**Computed values of ionisation energy, electron affinity and minimum direct gap for films that contain tellurium**

The following values of ionisation energy, electron affinity and minimum direct gap were obtained from PBEsol calculations in SIESTA 5.4.2 for 6 films that contain tellurium. The crystal structures had been relaxed with LDA before these calculations.

| crystal | crystal structure | film | ionisation energy (eV) | electron affinity (eV) | minimum direct gap (eV) |
|---|---|---|---|---|---|
| Sc2GeTe3Se(010) | Imm2 | 5.7 Å | 4.4 | 4.1 | 0.91 |
| CdPbTe2(11-20) | R-3m | 8.7 Å | 4.7 | 4.2 | 0.95 |
| GaAuTe2(11-20) | P3m1 | 8.8 Å | 4.9 | 4.1 | 1.00 |
| CdHgTeSe(11-20) | P3m1 | 6.6 Å | 5.4 | 3.8 | 1.64 |
| CdTe(110) | zinc blende | 6.8 Å | 5.2 | 3.5 | 1.75 |
| Zn5TeSe4(11-20) | R3m | 4.0 Å | 5.8 | 2.9 | 2.93 |

- The table shows a tendency for the minimum direct gap to be smaller in crystals whose electron affinity is larger.
- One exception concerns CdPbTe2(11-20) and Sc2GeTe3Se(010). The electron affinity is larger for CdPbTe2(11-20) (4.2 eV) than for Sc2GeTe3Se(010) (4.1 eV), while the minimum direct gap of CdPbTe2(11-20), at 0.95 eV, is larger than that of Sc2GeTe3Se(010), at 0.91 eV.
- The electron affinity ranges from 2.9 eV for Zn5TeSe4(11-20) to 4.2 eV for CdPbTe2(11-20).